Here you'll find 15 point defects in crystals that contain niobium. For each, the density of states near the Fermi level and maximum shift of a host atom were calculated with r2SCAN in the unnamed plane-wave code.

```
crystal    crystal structure                                                                                         defect  DOS within 0.4 eV of the Fermi level (states/eV per atom)  max. shift of a host atom (Å)
TaNbN2                  Amm2                           N vacancy, +3% biaxial strain in the (11-20) plane, cell of 31 atoms                                                        0.2                          0.060
Ti2NbWO8                  Cm                                                               F interstitial, cell of 37 atoms                                                        0.1                          0.480
TiNb3N4                P-6m2                                                     Nb vacancy (site 2 of 2), cell of 31 atoms                                                        0.3                          0.225
NbSiC2                P6_3mc                                     Si-on-C antisite (next to 1 Nb and 3 Si), cell of 32 atoms                                                        0.3                          0.589
TiNbCN                 P-6m2                                                     Nb vacancy (next to 5 C), cell of 35 atoms                                                        0.4                          0.078
HfTaNb4N6               Amm2                                            N vacancy (next to 5 Nb and 1 Ta), cell of 23 atoms                                                        0.3                          0.046
NbWSi2C4                P3m1                                                     Si vacancy (site 1 of 2), cell of 31 atoms                                                        0.4                          0.238
TiTaNb2N4               P3m1  N vacancy (next to 3 Ta and 3 Ti), +1.5% biaxial strain in the (0001) plane, cell of 31 atoms                                                        0.3                          0.075
NbW3                  P4/mmm                                                                   Nb vacancy, cell of 31 atoms                                                        0.5                          0.048
TiTaNb2C4               P2/m                                                            Ti-on-Ta antisite, cell of 32 atoms                                                        0.3                          0.021
YNbBe2Si2              P-3m1                                                                   Be vacancy, cell of 23 atoms                                                        0.3                          0.134
TaNbCN                  Pmm2                                                               O interstitial, cell of 33 atoms                                                        0.4                          0.201
Nb4P3C                  P3m1                                                     Nb vacancy (site 6 of 8), cell of 47 atoms                                                        0.4                          0.218
Ta6Nb                    R-3                                                                   Nb vacancy, cell of 34 atoms                                                        1.2                          0.143
Nb2AlC              P6_3/mmc                                                                   Al vacancy, cell of 31 atoms                                                        0.4                          0.078
```

Among these, the Si-on-C antisite in NbSiC2 has the largest maximum shift of a host atom (0.589 Å) and the Ti-on-Ta antisite in TiTaNb2C4 has the smallest maximum shift of a host atom (0.021 Å). Knowing the maximum shift of a host atom of a crystal here doesn't tell you much about its density of states near the Fermi level. On average, the maximum shift of a host atom is 0.320 Å for the 3 crystals that contain silicon and 0.139 Å for the rest.